# Crystals of four elements: densities of states near the Fermi level

We calculated densities of states near the Fermi level for 20 crystals of four elements with LDA (VWN), using FLEUR MaX-R8.1, and put the results in the table below. For the structures, we started from ones relaxed with PBE. The mean atomic mass is fixed by the formula alone and isn't an output of the calculations.

| crystal | structure | mean atomic mass (u) | DOS within 0.2 eV of the Fermi level (states/eV per atom) |
|---|---|---|---|
| MnFe2CoNi2 | P2/m | 57.16 | 0.87 |
| InNiAu2Sn | P3m1 | 137.23 | 0.43 |
| Rb2InAuI6 | P4/mmm | 124.41 | 0.12 |
| Ti2Cu3RuW2 | I4mm | 94.39 | 0.81 |
| Cu2Ag3PdSn2 | Pm | 99.32 | 0.31 |
| KInCuS3 | Imm2 | 52.27 | 0.44 |
| CoPtSiGe | Pm | 88.68 | 0.24 |
| FeCoNiPt | Pmmm | 92.14 | 0.78 |
| Ba2TiNbO6 | Fm-3m | 51.14 | 0.22 |
| HfPdWSi | Pmmm | 124.21 | 0.56 |
| La2MoSbTe2 | P-4m2 | 125.12 | 1.01 |
| NiPd2PtSi4 | Pm | 72.37 | 0.30 |
| TiTaSiGe | Pmn2_1 | 82.38 | 0.64 |
| Li4Cd2SnPb | R-3m | 72.31 | 0.34 |
| ZrHfTiN3 | Imm2 | 59.93 | 0.40 |
| ZrTi2Mo2N5 | C2/m | 44.89 | 0.47 |
| MnFeNiPt | Pmmm | 91.14 | 1.25 |
| Ru2MoSi4Ge2 | Cm | 61.74 | 0.37 |
| LiMgCdPd | F-43m | 62.52 | 0.37 |
| Na2PbPN | P4/mmm | 59.63 | 1.06 |

- Sorting by mean atomic mass doesn't put density of states near the Fermi level in any recognisable order here.
- If you only looked at mean atomic mass, you'd call FeCoNiPt (92.14 u) and MnFeNiPt (91.14 u) alike. Their density of states near the Fermi level of 0.78 states/eV per atom and 1.25 states/eV per atom says otherwise.
- MnFeNiPt has the highest density of states near the Fermi level here, 1.25 states/eV per atom. At the other end is Rb2InAuI6, with 0.12 states/eV per atom.
- If you split off the 3 crystals that contain iron, their average density of states near the Fermi level is 0.97 states/eV per atom, compared with 0.48 states/eV per atom for the others.